# Calculated distance to the site's neighbours and maximum gap near the Fermi level of point defects in crystals that contain oxygen

The following values are calculated, not measured: distance to the site's neighbours and maximum gap near the Fermi level for 9 point defects in crystals that contain oxygen, obtained with PBEsol in VASP.

| crystal | crystal structure | defect | mean distance to neighbours (Å) | max. gap near the Fermi level (eV) |
|---|---|---|---|---|
| BaSrO2 | C2/m | 11.1% La, −3.6% biaxial strain in the (11-20) plane | 2.46 | 2.1 |
| HfO2 | P4_2/nmc | 12.5% F, −3% biaxial strain in the (001) plane | 2.27 | 3.5 |
| ScGaO3 | R3c | Zn-doped, cell of 40 atoms | 2.10 | 3.5 |
| Zn2Al3GaO8 | R-3m | In-doped, cell of 28 atoms | 2.09 | 2.8 |
| WO3 | P4/ncc | 12.5% In | 2.06 | 0.6 |
| SiGeO4 | I-4 | Sb-doped, cell of 30 atoms | 1.98 | 2.4 |
| ZnO | wurtzite | 25% N | 1.96 | 0.2 |
| MgZn3O4 | Pm | 16.7% Al | 1.81 | 1.2 |
| Cu5Ag3O4 | Pm | 25% N | 1.78 | 0.3 |

Of the crystals listed, BaSrO2 with 11.1% La has the largest distance to the site's neighbours, at 2.46 Å, while Cu5Ag3O4 with 25% N has the smallest, at 1.78 Å. Crystals with a larger maximum gap near the Fermi level tend to have a larger distance to the site's neighbours as well, although the trend is not strict. An exception is Zn-doped ScGaO3: its maximum gap near the Fermi level (3.5 eV) is larger than that of BaSrO2 with 11.1% La (2.1 eV), yet its distance to the site's neighbours (2.10 Å) is smaller than that of BaSrO2 with 11.1% La (2.46 Å).